This entry collects the distance to the site's neighbours, substitution energy and change in volume per atom of 14 point defects in crystals that contain molybdenum. The values are results of PET-MAD-S 1.6+D3(BJ) calculations performed with UPET.

| crystal | crystal structure | defect | mean distance to neighbours (Å) | substitution energy (eV) | change in volume (%) |
|---|---|---|---|---|---|
| WMoS4 | P-6m2 | V-doped, cell of 24 atoms | 2.37 | -0.399 | -0.51 |
| MoTeSe | P-6m2 | P-doped, cell of 24 atoms | 2.40 | -0.105 | -1.28 |
| WMoTeS3 | P3m1 | P-doped, cell of 24 atoms | 2.44 | 1.385 | -0.36 |
| MoTeS | P-3m1 | Se-doped, cell of 24 atoms | 2.51 | -0.849 | -1.34 |
| Mo2TeS3 | P-6m2 | As-doped, cell of 36 atoms | 2.51 | -0.218 | -0.65 |
| Mo4Te3Se5 | P3m1 | As-doped, cell of 36 atoms | 2.53 | 0.890 | -0.33 |
| WMoSe2S2 | P3m1 | As-doped, cell of 24 atoms | 2.54 | 1.682 | 0.57 |
| MoSe2 | R3m | As-doped, cell of 36 atoms | 2.54 | 0.978 | -0.40 |
| Mo4Se7S | P3m1 | As-doped, cell of 36 atoms | 2.55 | 1.032 | -0.26 |
| WMo3S8 | Pmm2 | As-doped, cell of 24 atoms | 2.55 | 1.511 | 0.71 |
| MoSeS | R3m | Br-doped, −3% biaxial strain in the (0001) plane, cell of 36 atoms | 2.57 | 1.021 | 0.91 |
| Mo2TeSe3 | P3m1 | Br-doped, −3% biaxial strain in the (0001) plane, cell of 24 atoms | 2.58 | 0.595 | 0.29 |
| Mo4Se5S3 | P3m1 | Sb-doped, cell of 36 atoms | 2.76 | 1.908 | 2.37 |
| Mo4Te3Se2S3 | Cm | I-doped, cell of 24 atoms | 2.77 | 0.470 | 0.29 |

In general, a higher substitution energy is accompanied by a larger change in volume per atom, though the relation is not strict. The tendency does not hold for P-doped WMoTeS3 and Br-doped Mo2TeSe3. With a substitution energy of 1.385 eV, P-doped WMoTeS3 lies above Br-doped Mo2TeSe3 at 0.595 eV, yet the change in volume per atom of P-doped WMoTeS3 is smaller, with -0.36 % against 0.29 %. Averaged over the 7 crystals that contain tellurium, the substitution energy amounts to 0.310 eV. For the others, the average is 1.105 eV. The values of substitution energy lie between -0.849 eV, found for Se-doped MoTeS, and 1.908 eV, found for Sb-doped Mo4Se5S3.